A look at work function, density of states near the Fermi level and net spin moment per atom in films that contain cobalt

Here are 7 films that contain cobalt, each with its work function, density of states near the Fermi level and net spin moment per atom. The numbers come from calculations with r2SCAN, run in the unnamed code. A separate method, LDA, was used to relax the structures first.

\begin{tabular}{lrrrrr}
\hline
crystal & crystal structure & film & work function (eV) & DOS within 0.2 eV of the Fermi level (states/eV per atom) & net moment per atom (μB) \\
\hline
FeCo2Pt(010) & C2/m & 7.7 Å & 4.40 & 0.872 & 1.8 \\
Fe3CoB2(110) & Fmm2 & 3.5 Å & 4.15 & 0.530 & 1.4 \\
FeCo2Pt3(11-20) & – & 8 Å, Fe at the surface & 4.75 & 0.804 & 1.4 \\
CoPt(11-20) & R-3m & 5.3 Å & 4.85 & 0.942 & 1.2 \\
Co2Ni2Pd(110) & I4mm & 3.5 Å & 4.79 & 0.945 & 1.2 \\
Co2NiPt3(11-20) & – & 8 Å, Ni at the surface & 4.76 & 0.912 & 1.0 \\
Co2Pt3Ir(11-20) & – & 8 Å, Ir at the surface & 5.11 & 0.908 & 1.0 \\
\hline
\end{tabular}

The density of states near the Fermi level is highest for Co2Ni2Pd(110) (0.945 states/eV per atom) and lowest for Fe3CoB2(110) (0.530 states/eV per atom). Look down the table, and a pattern appears. A higher density of states near the Fermi level generally goes with a larger work function. The tendency does not hold for Co2Ni2Pd(110) and Co2Pt3Ir(11-20). Of the two, Co2Ni2Pd(110) has the higher density of states near the Fermi level, at 0.945 states/eV per atom compared with 0.908 states/eV per atom. But its work function of 4.79 eV is smaller than the 5.11 eV of Co2Pt3Ir(11-20). Among the crystals, 3 contain iron. Their mean density of states near the Fermi level is 0.735 states/eV per atom, compared with 0.927 states/eV per atom for the others.